## Calculated band gap, ionisation energy and electron affinity of films with (100) faces that contain oxygen

The values below are calculated, not measured. They give the band gap, ionisation energy and electron affinity of 6 films with (100) faces that contain oxygen, from RPBE runs in SIESTA. We did not relax the structures again. They had been relaxed with PBE before.

<table>
<tr><th>crystal</th><th>crystal structure</th><th>film</th><th>band gap (eV)</th><th>ionisation energy (eV)</th><th>electron affinity (eV)</th></tr>
<tr><td>ZrO2(100)</td><td>Pca2_1</td><td>13.3 Å</td><td>3.64</td><td>6.9</td><td>3.3</td></tr>
<tr><td>LiGeBO4(100)</td><td>I-4</td><td>6.8 Å</td><td>3.45</td><td>7.0</td><td>3.5</td></tr>
<tr><td>YTaO4(100)</td><td>P2_1</td><td>5.2 Å</td><td>3.01</td><td>6.4</td><td>3.4</td></tr>
<tr><td>SiO2(100)</td><td>C222_1</td><td>8.8 Å</td><td>2.63</td><td>7.0</td><td>4.4</td></tr>
<tr><td>Ga2O3(100)</td><td>C2/m</td><td>12.1 Å</td><td>2.05</td><td>6.9</td><td>4.8</td></tr>
<tr><td>SnSiO4(100)</td><td>Pmn2_1</td><td>6.0 Å</td><td>1.23</td><td>7.2</td><td>6.0</td></tr>
</table>

The band gap ranges from 1.23 eV for SnSiO4(100) to 3.64 eV for ZrO2(100). As a rule, the band gap is smaller where the electron affinity is larger. The rule does not always hold. Compare LiGeBO4(100) and YTaO4(100): electron affinity 3.5 eV and 3.4 eV, band gap 3.45 eV and 3.01 eV. Here the crystal with the larger electron affinity has the larger band gap, against the trend.